## Results for germanium interstitials: defect formation energy and maximum shift of a host atom

The table lists the defect formation energy and maximum shift of a host atom of 7 germanium interstitials, calculated with PET-OMat-S in UPET 0.3.1.

| crystal | crystal structure | defect | defect formation energy (eV) | max. shift of a host atom (Å) |
|---|---|---|---|---|
| Si5Ge5SnC | Pm | Ge interstitial, cell of 25 atoms | 0.874 | 0.8 |
| Ge2Sn3C | P3m1 | Ge interstitial, cell of 25 atoms | 1.080 | 0.8 |
| GeAs | I4mm | Ge interstitial, cell of 33 atoms | 1.772 | 0.6 |
| Ge | P6_3/mmc | Ge interstitial, cell of 37 atoms | 2.446 | 0.1 |
| Si5Ge7 | Cm | Ge interstitial, cell of 37 atoms | 3.413 | 0.2 |
| Si11Ge5 | Pm | Ge interstitial, cell of 33 atoms | 3.537 | 0.2 |
| Si2GeN4 | Pm | Ge interstitial, cell of 43 atoms | 4.664 | 0.1 |

Of all entries, the Ge interstitial in Si2GeN4 has the highest defect formation energy, at 4.664 eV, and the Ge interstitial in Si5Ge5SnC the lowest, at 0.874 eV. A tendency is seen for the defect formation energy to be lower where the maximum shift of a host atom is larger. An exception to this tendency is the Ge interstitial in Si11Ge5: its maximum shift of a host atom is larger than that of the Ge interstitial in Ge (0.2 Å against 0.1 Å), yet its defect formation energy is higher (3.537 eV against 2.446 eV). Averaged over the 4 crystals that contain silicon, the defect formation energy is 3.122 eV. For the other crystals the average is 1.766 eV. Only neutral defects are included, and their energies are taken relative to the pure elements with which atoms are exchanged.